### Minimum direct gap, electron affinity and ionisation energy of films that contain arsenic from calculation

Here I collect 18 films that contain arsenic and give their minimum direct gap, electron affinity and ionisation energy, each calculated with LDA using GPAW 26.7.0. The crystal structures used here had already been relaxed with PBEsol.

| crystal | crystal structure | film | minimum direct gap (eV) | electron affinity (eV) | ionisation energy (eV) |
|---|---|---|---|---|---|
| Al3SbAsP(010) | Cm | 4.1 Å | 1.8 | 4.0 | 5.739 |
| CdGeAsP(11-20) | R3m | 4.1 Å | 1.1 | 4.5 | 5.566 |
| Al3InAs4(010) | Cm | 4.1 Å | 2.0 | 3.8 | 5.562 |
| Al2InAsP2(11-20) | P3m1 | 6.0 Å | 0.6 | 5.1 | 5.528 |
| AlAs(10-10) | – | 14 Å, As at the surface | 1.6 | 4.0 | 5.408 |
| Hg2AsI(11-20) | R3m | 9.0 Å | 1.3 | 4.1 | 5.405 |
| MgSiAs2(110) | I-42d | 10.5 Å | 0.9 | 4.5 | 5.371 |
| Al2SbAs(11-20) | P3m1 | 8.4 Å | 1.3 | 4.1 | 5.353 |
| AlIn4As2P3(010) | Cm | 8.3 Å | 1.2 | 4.1 | 5.328 |
| Al2BSbAs2(100) | Imm2 | 7.8 Å | 0.7 | 4.6 | 5.314 |
| Ga3SbAsP(11-20) | P3m1 | 8.1 Å | 1.2 | 4.3 | 5.076 |
| GaAlAs2(110) | Pmn2_1 | 10.8 Å | 1.0 | 4.1 | 5.033 |
| Ga4Sb2AsP(11-20) | – | 8 Å, P at the surface | 0.9 | 4.2 | 5.021 |
| GaTlAsP(11-20) | P3m1 | 10.2 Å | 0.6 | 4.4 | 5.006 |
| Be5Sn5As4P6(110) | – | 10 Å, As at the surface | 0.4 | 4.8 | 4.995 |
| Ga2SbAs(110) | – | 9 Å, As at the surface | 0.7 | 4.4 | 4.933 |
| In3Sb2As(100) | I-4m2 | 9.1 Å | 0.5 | 4.3 | 4.793 |
| Na2Mg2SbAs(110) | Pmma | 9.0 Å | 0.8 | 3.5 | 4.252 |

The ionisation energy ranges from 4.252 eV for Na2Mg2SbAs(110) to 5.739 eV for Al3SbAsP(010). A higher ionisation energy usually goes with a larger minimum direct gap here. The tendency does not hold for Al2InAsP2(11-20) and Ga3SbAsP(11-20). The ionisation energy of Al2InAsP2(11-20) is 5.528 eV and that of Ga3SbAsP(11-20) is 5.076 eV, but the minimum direct gap of Al2InAsP2(11-20), 0.6 eV, is smaller than the 1.2 eV of Ga3SbAsP(11-20). Another case I want to point out involves CdGeAsP(11-20) and Hg2AsI(11-20). I obtain an ionisation energy of 5.566 eV for CdGeAsP(11-20) and 5.405 eV for Hg2AsI(11-20), so CdGeAsP(11-20) has the higher ionisation energy. The minimum direct gap of CdGeAsP(11-20), however, is smaller, with 1.1 eV for CdGeAsP(11-20) against 1.3 eV for Hg2AsI(11-20). I find almost the same ionisation energy for AlAs(10-10) and MgSiAs2(110), 5.408 eV against 5.371 eV, while the minimum direct gap differs clearly: 1.6 eV against 0.9 eV. Of the crystals in the table, 8 contain aluminium. Their mean ionisation energy is 5.408 eV, while the others average 5.042 eV.